# Computed gap between filled and empty levels and defect formation energy of oxygen vacancies in crystals that contain oxygen

For 12 oxygen vacancies in crystals that contain oxygen, the table gives the gap between filled and empty levels and defect formation energy. These values come from calculations with PBE+D3(BJ), carried out in VASP 6.6.1.

```
crystal    crystal structure                                                                  defect  gap between filled and empty levels (eV)  defect formation energy (eV)
Mg3H4O5                P-3m1                               O vacancy (site 2 of 3), cell of 47 atoms                                      4.49                          4.02
SbOF                    Pnma                                             O vacancy, cell of 23 atoms                                      1.54                          4.00
Mg4H2O5                P-3m1                               O vacancy (site 2 of 3), cell of 43 atoms                                      4.95                          3.94
MgSn3O4               P2_1/m                               O vacancy (site 1 of 4), cell of 31 atoms                                      0.44                          3.88
GeSnO4                  Cmmm                     O vacancy (next to 1 Ge and 2 Sn), cell of 23 atoms                                      1.34                          3.84
MgSn2O3               P2_1/m                              O vacancy (next to 4 Sn), cell of 23 atoms                                      0.63                          3.83
Ge2CO2                 I-4m2    O vacancy, −0.5% biaxial strain in the (001) plane, cell of 24 atoms                                      1.26                          3.50
Sb2Te2O                 C2/m                                             O vacancy, cell of 29 atoms                                      0.00                          3.22
Te6Br2O11               Cmcm                               O vacancy (site 1 of 4), cell of 37 atoms                                      1.87                          2.67
Bi2SeO5                 Aem2                               O vacancy (site 4 of 6), cell of 31 atoms                                      1.56                          2.57
HgO                   P3_221  O vacancy, −0.75% biaxial strain in the (0001) plane, cell of 23 atoms                                      1.44                          0.48
Al2AsPO8                P222                     O vacancy (next to 1 Al and 1 As), cell of 23 atoms                                      3.61                          0.20
```

Between the defect formation energy and the gap between filled and empty levels there is no clear relation in this table. The gap between filled and empty levels spans from 0.00 eV for the O vacancy in Sb2Te2O up to 4.95 eV for the O vacancy in Mg4H2O5. With defect formation energies of 3.94 eV and 3.88 eV, the O vacancy in Mg4H2O5 and the O vacancy in MgSn3O4 are nearly level, whereas their gaps between filled and empty levels of 4.95 eV and 0.44 eV are not. Here the defects are neutral, and the energies refer to exchange of atoms with the pure elements.